### Computed mean nearest-neighbour distance and band gap of sheets that contain bromine

The table lists 8 sheets that contain bromine with their mean nearest-neighbour distance and band gap, calculated with PBEsol in VASP.

\begin{tabular}{lrr}
\hline
crystal & mean nearest-neighbour distance (Å) & band gap (eV) \\
\hline
TaVAs2Br2 & 2.5234 & 0.00 \\
Bi2I5Br & 2.9962 & 2.58 \\
Cr2BrCl5 & 2.3417 & 1.67 \\
MgFeBr3Cl & 2.5356 & 0.00 \\
In2BrCl & 2.8802 & 2.20 \\
Bi2I2BrCl3 & 2.8140 & 2.75 \\
Zn3FeBr8 & 2.5902 & 0.00 \\
TiBrO & 2.1882 & 0.00 \\
\hline
\end{tabular}

The band gap and the mean nearest-neighbour distance tend to rise together: a larger band gap usually means a larger mean nearest-neighbour distance. Cr2BrCl5 and Zn3FeBr8 go against this tendency: Cr2BrCl5 has the larger band gap (1.67 eV against 0.00 eV), yet its mean nearest-neighbour distance, 2.3417 Å, is smaller than that of Zn3FeBr8, 2.5902 Å.